For 6 crystals that contain indium we have calculated the Debye temperature, estimated Vickers hardness and elastic constant C44 with PBE+D3(BJ), using VASP, and the results are collected in the following table. Only the mean atomic mass stands apart from the calculated values, because it is determined by the formula.

```json
[
  {"crystal": "InAs (zinc blende)", "elastic Debye temperature (K)": 230.32, "estimated Vickers hardness (GPa)": 3.7, "C44 (GPa)": 33.5, "mean atomic mass (u)": 94.87},
  {"crystal": "InN (wurtzite)", "elastic Debye temperature (K)": 368.68, "estimated Vickers hardness (GPa)": 7.9, "C44 (GPa)": 45.9, "mean atomic mass (u)": 64.41},
  {"crystal": "InSb (zinc blende)", "elastic Debye temperature (K)": 188.48, "estimated Vickers hardness (GPa)": 2.9, "C44 (GPa)": 25.7, "mean atomic mass (u)": 118.29},
  {"crystal": "InN (zinc blende)", "elastic Debye temperature (K)": 362.39, "estimated Vickers hardness (GPa)": 7.6, "C44 (GPa)": 77.2, "mean atomic mass (u)": 64.41},
  {"crystal": "InP (zinc blende)", "elastic Debye temperature (K)": 290.53, "estimated Vickers hardness (GPa)": 4.7, "C44 (GPa)": 42.6, "mean atomic mass (u)": 72.90},
  {"crystal": "InP (wurtzite)", "elastic Debye temperature (K)": 288.59, "estimated Vickers hardness (GPa)": 4.7, "C44 (GPa)": 25.5, "mean atomic mass (u)": 72.90}
]
```

The table suggests that the estimated Vickers hardness generally follows the Debye temperature: crystals whose Debye temperature is higher mostly have an estimated Vickers hardness that is higher too. Along InN (zinc blende) 7.6 GPa, InP (zinc blende) 4.7 GPa, InAs 3.7 GPa, InSb 2.9 GPa, where only one element changes and it descends its group, the estimated Vickers hardness decreases at every step.